# Point defects in crystals that contain sulfur: maximum atomic spin moment and substitution energy

Each row is one of 6 point defects in crystals that contain sulfur. The maximum atomic spin moment and substitution energy come from calculations with r2SCAN. The program was GPAW 26.7.0.

| crystal | crystal structure | defect | max. spin moment of an atom (μB) | substitution energy (eV) |
|---|---|---|---|---|
| SiS2 | I-42d | Cu-doped, cell of 24 atoms | 0.163 | 4.11 |
| Al2Hg3S6 | R3 | Sn-doped, cell of 33 atoms | 0.164 | 2.60 |
| BaNa2S2 | P-3m1 | P-doped, cell of 30 atoms | 0.262 | 3.54 |
| TiSn3S8 | R-3m | P-doped, cell of 24 atoms | 0.281 | 2.21 |
| Cu2ZnSnS4 | I-4 | V-doped, cell of 32 atoms | 1.441 | -1.24 |
| ZnS | P6_3mc | Rh-doped, cell of 36 atoms | 1.811 | 2.56 |

Compare the maximum atomic spin moment with the substitution energy. In most cases the crystal whose maximum atomic spin moment is larger has the lower substitution energy. P-doped BaNa2S2 and Sn-doped Al2Hg3S6 break the pattern. With 0.262 μB against 0.164 μB, P-doped BaNa2S2 has the larger maximum atomic spin moment. Its substitution energy of 3.54 eV is higher than the 2.60 eV of Sn-doped Al2Hg3S6. Of all the crystals here, Cu-doped SiS2 has the highest substitution energy: 4.11 eV. At the other end sits V-doped Cu2ZnSnS4, with -1.24 eV.

These are neutral defects. The pure elements serve as the source and sink of atoms for their energies.